Crystals of space group P-6m2, calculated density of states near the Fermi level, degree of spin polarisation near the Fermi level and maximum atomic spin moment

The table lists the density of states near the Fermi level, degree of spin polarisation near the Fermi level and maximum atomic spin moment of 7 crystals of space group P-6m2, calculated with PBE in SIESTA.

| crystal | DOS within 0.2 eV of the Fermi level (states/eV per atom) | degree of spin polarisation (%) | max. spin moment of an atom (μB) |
|---|---|---|---|
| Mn3Al3Rh2 | 0.66 | 13.7 | 3.69 |
| Mn3Al3Ir2 | 0.64 | 26.7 | 3.55 |
| Mn3Al3Co2 | 0.68 | 7.3 | 3.28 |
| V3GeS4O | 0.59 | 70.7 | 2.18 |
| Co5Pd3 | 1.05 | 58.1 | 1.85 |
| Co3Cu5 | 1.16 | 73.2 | 1.71 |
| Fe2BiP | 1.26 | 63.7 | 1.33 |

- Range of the density of states near the Fermi level: from 0.59 states/eV per atom for V3GeS4O to 1.26 states/eV per atom for Fe2BiP.
- In most cases, the crystal with the larger maximum atomic spin moment has the lower density of states near the Fermi level.
- This does not hold for Mn3Al3Rh2 and V3GeS4O. The maximum atomic spin moment of Mn3Al3Rh2, 3.69 μB, exceeds the 2.18 μB of V3GeS4O, but the density of states near the Fermi level of Mn3Al3Rh2 is higher: 0.66 states/eV per atom against 0.59 states/eV per atom.
- The density of states near the Fermi level falls step by step along Mn3Al3Co2 0.68 states/eV per atom, Mn3Al3Rh2 0.66 states/eV per atom, Mn3Al3Ir2 0.64 states/eV per atom, where one element is replaced by the next in its group.